Point defects in crystals that contain gallium: gap between filled and empty levels and maximum atomic spin moment

This table lists the gap between filled and empty levels and maximum atomic spin moment of 8 point defects in crystals that contain gallium, which I calculated with HSE06+D3(BJ) in VASP 6.6.1. Before these calculations, the crystal structures were relaxed with PBE.

| crystal | crystal structure | defect | gap between filled and empty levels (eV) | max. spin moment of an atom (μB) |
|---|---|---|---|---|
| MgAlGaO4 | R3m | 25% N | 0.0 | 0.72 |
| Ga2CS | P3m1 | Ga vacancy (4-fold site), +2% biaxial strain in the (0001) plane, cell of 35 atoms | 0.4 | 0.57 |
| AlGaS3 | C2/m | S-on-Al antisite, cell of 30 atoms | 1.1 | 0.28 |
| AlGa5As6 | R3 | Al-on-As antisite (site 3 of 4), cell of 48 atoms | 0.2 | 0.10 |
| CaGa2P2 | P6_3/mmc | H interstitial, cell of 31 atoms | 0.0 | 0.07 |
| SrLi3GaTe4 | P-43m | Ga-on-Te antisite, cell of 36 atoms | 0.0 | 0.07 |
| GaS | – | I-doped, sheet, cell of 36 atoms | 0.0 | 0.06 |
| AlGa2SbAs2 | Cm | As-on-Al antisite (site 1 of 2), cell of 36 atoms | 0.6 | 0.00 |

I split the table into the 4 crystals that contain aluminium and the others. The mean gap between filled and empty levels is 0.5 eV for the first group and 0.1 eV for the second. The gap between filled and empty levels and the maximum atomic spin moment do not follow each other in any clear way here.